This table gives calculated outward shift of the neighbours, defect formation energy, maximum shift of a host atom and gap between filled and empty levels for 10 oxygen vacancies. All values come from r2SCAN calculations that we run in the unnamed code.

| crystal | crystal structure | defect | mean outward shift of neighbours (Å) | defect formation energy (eV) | max. shift of a host atom (Å) | gap between filled and empty levels (eV) |
|---|---|---|---|---|---|---|
| Ge2SnO6 | C2 | O vacancy (site 3 of 3), cell of 35 atoms | -0.242 | 3.397 | 0.32 | 3.1 |
| SiGe2SnO8 | P1 | O vacancy (site 7 of 8), cell of 35 atoms | -0.109 | 3.643 | 0.49 | 3.6 |
| ZnCdSn2O6 | R3 | O vacancy (4-fold site), cell of 39 atoms | -0.057 | 3.857 | 0.27 | 1.6 |
| Mg2Zn5O7 | R3m | O vacancy (site 3 of 7), cell of 41 atoms | -0.203 | 4.124 | 0.29 | 1.7 |
| Zn5CdO6 | P3m1 | O vacancy (site 6 of 6), cell of 35 atoms | -0.191 | 4.242 | 0.32 | 0.6 |
| Mg2Zn3CdO6 | P3m1 | O vacancy (site 2 of 6), cell of 47 atoms | -0.016 | 4.471 | 0.19 | 1.3 |
| Sc2GaInO6 | Cm | O vacancy (next to 2 Ga), cell of 29 atoms | -0.348 | 5.266 | 0.40 | 3.0 |
| Si6GeSnO16 | C2 | O vacancy (site 2 of 8), cell of 23 atoms | -0.346 | 5.370 | 0.98 | 4.2 |
| SrW2O6 | C2/m | O vacancy (site 1 of 2), cell of 26 atoms | -0.047 | 5.618 | 0.17 | 0.7 |
| Al3GaO6 | Cm | O vacancy (site 2 of 6), cell of 39 atoms | -0.058 | 6.798 | 0.15 | 3.5 |

As a rule, the table shows a smaller outward shift of the neighbours for crystals whose maximum shift of a host atom is larger. The trend breaks for the O vacancy in SiGe2SnO8 and the O vacancy in Ge2SnO6. Although the maximum shift of a host atom of the O vacancy in SiGe2SnO8 is larger (0.49 Å, compared with 0.32 Å for the O vacancy in Ge2SnO6), the outward shift of the neighbours of the O vacancy in SiGe2SnO8 is larger (-0.109 Å, compared with -0.242 Å). The O vacancy in Mg2Zn3CdO6 and the O vacancy in Al3GaO6 also break the trend. The maximum shift of a host atom of the O vacancy in Mg2Zn3CdO6 is larger (0.19 Å versus 0.15 Å), yet the O vacancy in Mg2Zn3CdO6 has a larger outward shift of the neighbours, -0.016 Å against -0.058 Å. For the maximum shift of a host atom, we find a mean of 0.60 Å among the 3 crystals that contain germanium and a mean of 0.26 Å among the others. These energies describe neutral defects, with atoms exchanged with the pure elements.